Crystals that contain vanadium: density and mean nearest-neighbour distance

For 14 crystals that contain vanadium, the density and mean nearest-neighbour distance were calculated with PET-OMAD-S using UPET 0.3.1, and the results are given below. The mean atomic mass is taken from the formula rather than from the calculations.

| crystal | structure | density (g/cm³) | mean atomic mass (u) | mean nearest-neighbour distance (Å) |
|---|---|---|---|---|
| VMn4Cr2W | R-3m | 10.056 | 69.82 | 2.412 |
| Nb4V2C3 | P-3m1 | 7.367 | 56.62 | 2.115 |
| V2SeS | Pmmn | 6.299 | 53.23 | 2.344 |
| ZrVSi2 | Pmn2_1 | 5.481 | 49.58 | 2.500 |
| Nb3V2CN4 | Immm | 7.568 | 44.86 | 2.105 |
| HfTi2V3N6 | C2/m | 7.659 | 42.59 | 2.048 |
| NbVCN | P-6m2 | 6.176 | 42.47 | 2.033 |
| V4P2C | P-62m | 5.751 | 39.68 | 2.109 |
| LiV2BiO7 | C2 | 4.722 | 39.07 | 1.781 |
| ZrTiVN3 | P3m1 | 6.547 | 38.68 | 2.115 |
| Ti8V2C3N3 | P3m1 | 5.224 | 35.18 | 2.178 |
| Li2TaVO6 | R3 | 5.739 | 34.18 | 1.853 |
| HfTiV4H8 | I-4 | 6.839 | 31.30 | 1.808 |
| VSiC2 | R3m | 3.947 | 25.76 | 1.905 |

The largest mean nearest-neighbour distance in the table belongs to ZrVSi2, at 2.500 Å, and the smallest to LiV2BiO7, at 1.781 Å. Where the mean nearest-neighbour distance is larger, the mean atomic mass is mostly higher too. Ti8V2C3N3 departs from this pattern relative to HfTi2V3N6. Its mean nearest-neighbour distance is larger, 2.178 Å against 2.048 Å, while its mean atomic mass is lower, 35.18 u against 42.59 u.